## Crystals that contain ruthenium: calculated formation energy, density of states near the Fermi level and volume per atom

The table below lists the formation energy, density of states near the Fermi level and volume per atom of 14 crystals that contain ruthenium, as calculated with LDA in Quantum ESPRESSO.

| crystal | structure | formation energy (eV/atom) | DOS within 0.2 eV of the Fermi level (states/eV per atom) | volume per atom (Å³) |
|---|---|---|---|---|
| RuSi | WC type | −0.5366 | 0.562 | 12.9 |
| LiIn2Ru | Heusler | −0.1997 | 0.477 | 16.0 |
| Ru3Mo | P-6m2 | 0.0425 | 0.918 | 13.6 |
| GaRu3 | Cu3Au type | 0.1744 | 1.409 | 13.3 |
| NbNiRuSi2 | I-4m2 | −0.5376 | 0.537 | 13.4 |
| Al6CuRu | P-6m2 | −0.2631 | 0.371 | 14.8 |
| Ti2CuRu | P4/mmm | −0.4041 | 0.950 | 13.6 |
| Ru9Re | P-6m2 | −0.0170 | 0.783 | 13.2 |
| AlRu | WC type | −0.4588 | 0.533 | 13.4 |
| CuRu | WC type | 0.3518 | 1.177 | 12.3 |
| NiRu2 | P-62m | 0.1152 | 1.104 | 12.2 |
| AlCu2Ru | Heusler | −0.0201 | 0.575 | 12.2 |
| NiRuSi4 | P4/mmm | −0.4317 | 0.334 | 13.6 |
| Al2Ru | antifluorite | −0.3159 | 0.397 | 16.0 |

At 0.3518 eV/atom, the formation energy of CuRu is the highest in this set. That of NbNiRuSi2, at −0.5376 eV/atom, is the lowest. A tendency is apparent: where the formation energy is higher, the density of states near the Fermi level is usually higher as well. One exception is Al6CuRu, compared with RuSi. Although the formation energy of Al6CuRu is higher (−0.2631 eV/atom against −0.5366 eV/atom), its density of states near the Fermi level (0.371 states/eV per atom) is lower than that of RuSi (0.562 states/eV per atom). Separating the 3 crystals that contain silicon from the rest gives mean formation energies of −0.5020 eV/atom and −0.0904 eV/atom, respectively.